Table of mean nearest-neighbour distance and density for crystals of space group R3m

Calculations with PBEsol in VASP give the mean nearest-neighbour distance and density of the 9 crystals of space group R3m listed below.

| crystal | mean nearest-neighbour distance (Å) | density (g/cm³) |
|---|---|---|
| Ga4Sb3As | 2.5717 | 5.5 |
| SiGe5Sn4 | 2.5623 | 5.3 |
| Ge11Pb3 | 2.5291 | 6.4 |
| ZrHfGeN | 2.3763 | 9.7 |
| ZrNbSiC | 2.3420 | 6.3 |
| CoNiPt2Si2 | 2.2820 | 11.6 |
| Ti2TaNbN4 | 2.1316 | 8.9 |
| CuScO2 | 1.9788 | 4.7 |
| ZnO | 1.9735 | 5.7 |

In this table, the mean nearest-neighbour distance and the density show no clear relation. Of all entries, Ga4Sb3As shows the largest mean nearest-neighbour distance and ZnO the smallest mean nearest-neighbour distance.